Computed values of density of states near the Fermi level and net spin moment per atom for films with (111) faces

Calculations with PBE in CP2K 2026.2 yield the density of states near the Fermi level and net spin moment per atom of 8 films with (111) faces, which the table collects. The geometries come from an earlier relaxation with PBEsol.

\begin{tabular}{lrrrr}
\hline
crystal & crystal structure & film & DOS within 0.2 eV of the Fermi level (states/eV per atom) & net moment per atom (μB) \\
\hline
Ti4V2Ni3(111) & – & 10 Å, V at the surface & 1.99 & 0.00 \\
Ni(111) & fcc & 8.0 Å & 1.64 & 0.67 \\
FeAg(111) & – & 9 Å, Fe at the surface & 1.24 & 1.53 \\
Fe3Pt(111) & Cu3Au type & 6.4 Å & 1.19 & 2.26 \\
GaNi3(111) & Cu3Au type & 4.1 Å & 1.16 & 0.30 \\
MnNi3(111) & Cu3Au type & 6.1 Å & 1.07 & 1.37 \\
Fe3Ge(111) & Cu3Au type & 8.3 Å & 0.66 & 1.70 \\
La2MnAl3Ga3(111) & – & 10 Å, Al at the surface & 0.57 & 0.25 \\
\hline
\end{tabular}

Knowing the net spin moment per atom of a crystal here says little about its density of states near the Fermi level. The 3 crystals that contain iron have a mean net spin moment per atom of 1.83 μB, the others one of 0.52 μB.